# Worked example: shear modulus, maximum zone-centre phonon frequency without LO shift and volume per atom of crystals of three elements

Below are 11 crystals of three elements. For each one the shear modulus, maximum zone-centre phonon frequency without LO shift and volume per atom were calculated with PBE+D3(BJ), using VASP.

| crystal | structure | shear modulus (GPa) | max. phonon at Γ, no LO shift (cm⁻¹) | volume per atom (Å³) |
|---|---|---|---|---|
| WSeS | P6_3mc | 47.86 | 416.2 | 18.6 |
| Al4As3P | Cm | 42.08 | 419.6 | 22.1 |
| Mo2Te3Se | P3m1 | 39.56 | 314.6 | 23.0 |
| Ga3P3H2 | R3m | 33.19 | 2363.3 | 17.2 |
| ZrHf4S10 | C2/m | 28.46 | 333.7 | 21.6 |
| ZrHf2Se6 | P-31m | 27.08 | 231.1 | 24.3 |
| TiAsCl | P3m1 | 24.08 | 319.7 | 20.4 |
| GaInS2 | Pm | 19.31 | 339.4 | 23.7 |
| YTeCl | P6_3mc | 11.55 | 226.9 | 30.3 |
| CaCdI4 | C2/m | 7.97 | 200.7 | 37.5 |
| GaAuBr4 | C2/m | 7.40 | 315.7 | 28.7 |

There is a trend. A higher shear modulus tends to go with a smaller volume per atom. The trend fails for Mo2Te3Se and TiAsCl. Their shear modulus values are 39.56 GPa and 24.08 GPa. Their volume per atom values are 23.0 Å³ and 20.4 Å³. The volume per atom of Mo2Te3Se is larger, although its shear modulus is higher.

Likewise, Al4As3P does not follow the trend when set beside Ga3P3H2. It has a higher shear modulus (42.08 GPa against 33.19 GPa). Yet its volume per atom is larger (22.1 Å³ against 17.2 Å³). Split the table in two. The 3 crystals that contain selenium have a mean shear modulus of 38.17 GPa. The rest have 21.75 GPa.